Results for films with (11-20) faces: density of states near the Fermi level, work function and surface energy

Below are density of states near the Fermi level, work function and surface energy of 17 films with (11-20) faces. All values come from PBE calculations run in GPAW 26.7.0.

```
crystal           crystal structure    film  DOS within 0.2 eV of the Fermi level (states/eV per atom)  work function (eV)  surface energy (J/m²)
CoPtSi4(11-20)                 R-3m   3.9 Å                                                       0.43               4.718                    1.3
CoSi2(11-20)              CdI2 type   5.6 Å                                                       0.84               4.674                    1.4
Si2GeC(11-20)                   R3m   7.1 Å                                                       0.20               4.670                    1.1
TiMoCS(11-20)                 P-6m2   8.0 Å                                                       0.63               4.658                    1.6
Al3NiCu(11-20)                 P3m1   8.2 Å                                                       0.33               4.628                    1.3
InNi4Sb(11-20)                P-6m2   6.4 Å                                                       0.95               4.576                    1.1
CoRh(11-20)                 WC type   9.3 Å                                                       1.26               4.478                    2.3
TaN(11-20)                  WC type  10.3 Å                                                       0.43               4.426                    3.1
GaInTe2(11-20)                 R-3m   6.4 Å                                                       0.27               4.396                    0.3
ZrTiGe2(11-20)                 R-3m   7.6 Å                                                       0.78               4.336                    1.7
PdTe(11-20)               NiAs type   4.2 Å                                                       1.19               4.314                    0.4
NbSiC2(11-20)                  P3m1   4.8 Å                                                       0.35               4.167                    1.8
CaSi2(11-20)              CdI2 type   3.9 Å                                                       0.41               4.164                    0.8
SrZnAlSi2(11-20)               P3m1   4.2 Å                                                       1.04               4.079                    0.8
AlCu(11-20)                 WC type   9.8 Å                                                       0.30               3.991                    1.1
Ta2SeC(11-20)                 P-6m2   9.5 Å                                                       0.42               3.957                    1.6
ZrTiN2(11-20)                 P-6m2   6.2 Å                                                       0.56               3.514                    2.3
```

CoRh(11-20) has the highest density of states near the Fermi level (1.26 states/eV per atom), Si2GeC(11-20) the lowest (0.20 states/eV per atom). Across these entries the density of states near the Fermi level and the surface energy vary without a clear pattern between them.